Here we have 11 crystals of space group P-4m2. Their densities were computed with PBE, using VASP. Unlike the other columns, the mean atomic mass needs no calculation, since the formula fixes it.

| crystal | mean atomic mass (u) | density (g/cm³) |
|---|---|---|
| BeGeSb2 | 81.3 | 5.10 |
| LaMoC2 | 64.7 | 6.14 |
| La2NbO3 | 69.8 | 6.94 |
| Dy3GaS2 | 103.6 | 6.51 |
| Sc2Ga4S | 57.3 | 4.98 |
| Zn2InO | 65.4 | 6.23 |
| Ga4SbP3 | 61.7 | 4.47 |
| AlGa5Sb6 | 92.2 | 5.10 |
| Y2SiO | 55.5 | 4.44 |
| Cd4Se | 105.7 | 6.20 |
| OsB2Sb3 | 96.2 | 7.74 |

There is a clear tendency in the table for a higher density to come with a higher mean atomic mass. The tendency does not hold for La2NbO3 and Cd4Se. The density is 6.94 g/cm³ for La2NbO3 and 6.20 g/cm³ for Cd4Se, while the mean atomic mass is 69.8 u and 105.7 u respectively, so the mean atomic mass of La2NbO3 is lower. Cd4Se is less dense than La2NbO3 even though its atoms are heavier. The reason is that they take up more room, 28.3 Å³ per atom against 16.7 Å³. AlGa5Sb6 and Zn2InO form one more exception. Although Zn2InO has the higher density (6.23 g/cm³, compared with 5.10 g/cm³ for AlGa5Sb6), the mean atomic mass of Zn2InO is lower, at 65.4 u against 92.2 u. The volume per atom is 30.0 Å³ for AlGa5Sb6 and 17.4 Å³ for Zn2InO. This extra room is what makes AlGa5Sb6 the less dense crystal, despite its heavier atoms.